The following data cover 16 crystals that contain antimony. Their formation energy and effective hole mass were calculated with PBE+D3, using CP2K 2026.2.

```json
[
  {"crystal": "Ba2SbPO6", "structure": "Fm-3m", "formation energy (eV/atom)": -2.095, "hole mass (mₑ)": 0.968},
  {"crystal": "Sb2S3", "structure": "Pnma", "formation energy (eV/atom)": -0.314, "hole mass (mₑ)": 0.902},
  {"crystal": "MgSbSe3", "structure": "R-3", "formation energy (eV/atom)": -0.463, "hole mass (mₑ)": 0.823},
  {"crystal": "LiSbS2", "structure": "R-3m", "formation energy (eV/atom)": -0.757, "hole mass (mₑ)": 0.791},
  {"crystal": "Cd2SbPS6", "structure": "Cm", "formation energy (eV/atom)": -0.372, "hole mass (mₑ)": 0.765},
  {"crystal": "LiSbSe2", "structure": "R-3m", "formation energy (eV/atom)": -0.666, "hole mass (mₑ)": 0.667},
  {"crystal": "BiSb3S6", "structure": "Cm", "formation energy (eV/atom)": -0.315, "hole mass (mₑ)": 0.307},
  {"crystal": "B3SbAsP", "structure": "P3m1", "formation energy (eV/atom)": 0.085, "hole mass (mₑ)": 0.256},
  {"crystal": "Al4SbAs2P", "structure": "Cm", "formation energy (eV/atom)": -0.398, "hole mass (mₑ)": 0.243},
  {"crystal": "Al4SbAs3", "structure": "Amm2", "formation energy (eV/atom)": -0.390, "hole mass (mₑ)": 0.221},
  {"crystal": "AlBSbAs", "structure": "R3m", "formation energy (eV/atom)": 0.031, "hole mass (mₑ)": 0.214},
  {"crystal": "Sb2Te2S", "structure": "R3m", "formation energy (eV/atom)": -0.148, "hole mass (mₑ)": 0.200},
  {"crystal": "Bi3SbTe3Se2S", "structure": "Cm", "formation energy (eV/atom)": -0.261, "hole mass (mₑ)": 0.150},
  {"crystal": "Bi3SbTe3Se3", "structure": "Cm", "formation energy (eV/atom)": -0.268, "hole mass (mₑ)": 0.145},
  {"crystal": "Al3GaSb2As2", "structure": "Pm", "formation energy (eV/atom)": -0.289, "hole mass (mₑ)": 0.140},
  {"crystal": "Al3In2Sb4As", "structure": "Imm2", "formation energy (eV/atom)": -0.180, "hole mass (mₑ)": 0.089}
]
```

Crystals with a higher formation energy tend to have a smaller effective hole mass. One departure from the tendency involves B3SbAsP and Al3GaSb2As2. Although B3SbAsP has the higher formation energy of the two, at 0.085 eV/atom against -0.289 eV/atom, its effective hole mass of 0.256 mₑ is larger than the 0.140 mₑ of Al3GaSb2As2. Another exception is found for Sb2S3 and LiSbSe2. Of the two, Sb2S3 has the higher formation energy, at -0.314 eV/atom against -0.666 eV/atom, but its effective hole mass (0.902 mₑ) is larger than that of LiSbSe2 (0.667 mₑ). With formation energies of -0.314 eV/atom and -0.315 eV/atom, Sb2S3 and BiSb3S6 are hardly distinguishable by formation energy, yet the effective hole mass is 0.902 mₑ for the one and 0.307 mₑ for the other.

It should be borne in mind that calculations such as these do not establish whether the crystals can be made. Several exist only on paper.